For 17 films with (11-20) faces, the band gap and surface energy were calculated with PBEsol in VASP. The values are collected in the following table.

| crystal | crystal structure | film | band gap (eV) | surface energy (J/m²) |
|---|---|---|---|---|
| FeCo(11-20) | WC type | 3.6 Å | 0.000 | 2.70 |
| SrMn2P2(11-20) | P-3m1 | 3.8 Å | 0.000 | 1.16 |
| Y2ScInN4(11-20) | R3m | 6.7 Å | 1.109 | 2.04 |
| CaAl2Si2(11-20) | P-3m1 | 6.2 Å | 0.000 | 1.06 |
| Cu2SnBi(11-20) | P-6m2 | 4.2 Å | 0.000 | 0.72 |
| Al4GaSbAs4(11-20) | R3m | 4.1 Å | 1.661 | 0.60 |
| AuPd(11-20) | WC type | 8.4 Å | 0.000 | 1.62 |
| Ni3Ge2(11-20) | P-6m2 | 5.8 Å | 0.000 | 1.49 |
| InAuPdSn(11-20) | P3m1 | 4.2 Å | 0.000 | 0.92 |
| Al3AsP2(11-20) | P3m1 | 3.9 Å | 2.067 | 0.75 |
| Cd2AsCl(11-20) | R3m | 8.8 Å | 0.854 | 0.15 |
| SrAlSi(11-20) | P-6m2 | 4.2 Å | 0.000 | 1.04 |
| Sc3AlN4(11-20) | R-3m | 6.2 Å | 1.012 | 2.62 |
| Al2Ga2InSb5(11-20) | R3m | 6.6 Å | 0.000 | 0.57 |
| LiOsO3(11-20) | R3c | 5.0 Å | 0.000 | 1.37 |
| AlGaInAs3(11-20) | P3m1 | 10.3 Å | 0.755 | 0.63 |
| Nb4C3(11-20) | R-3m | 7.8 Å | 0.000 | 3.49 |

Here the surface energy varies without clear regard to the band gap. The 4 crystals that contain arsenic have a mean surface energy of 0.53 J/m², while the others average 1.60 J/m².